# Single layers: density of states near the Fermi level and mean nearest-neighbour distance

For 10 single layers, I calculated the density of states near the Fermi level and mean nearest-neighbour distance with rev-vdW-DF2, using VASP 6.6.1. The values are collected below.

```
crystal    DOS within 0.2 eV of the Fermi level (states/eV per atom)  mean nearest-neighbour distance (Å)
HfPtTeSe3                                                        0.3                                 2.58
VCl3                                                             1.0                                 2.37
Nb2CS2                                                           0.3                                 2.34
Fe2PBr                                                           0.7                                 2.36
VMoS4                                                            0.6                                 2.36
VInGeC                                                           0.5                                 2.32
Pb3SeC                                                           0.5                                 2.66
ReWMo2S8                                                         0.6                                 2.40
Fe2PCl                                                           0.7                                 2.33
LiC12                                                            0.2                                 1.50
```

LiC12 shows the smallest mean nearest-neighbour distance (1.50 Å), and Pb3SeC the largest (2.66 Å). In this set of crystals, the mean nearest-neighbour distance and the density of states near the Fermi level do not appear to be related in any clear way.